Transverse speed of sound and Fermi velocity calculated for crystals that contain nickel

The table summarizes the transverse speed of sound and Fermi velocity computed for 6 crystals that contain nickel, using the optB88-vdW method as implemented in VASP 6.6.1.

```
crystal	structure	transverse speed of sound (km/s)	mean Fermi velocity (×10⁵ m/s)
Al2CoNi	Heusler	3.1	4.0
NbNiSi	half-Heusler	3.2	3.0
AlNi	P4/mmm	3.4	7.1
TaNiSi	half-Heusler	2.6	3.7
AlNi	R-3m	3.2	6.6
TiNi3	Cu3Au type	3.4	1.7
```

The Fermi velocity and the transverse speed of sound of the listed crystals do not appear to be correlated in any clear way.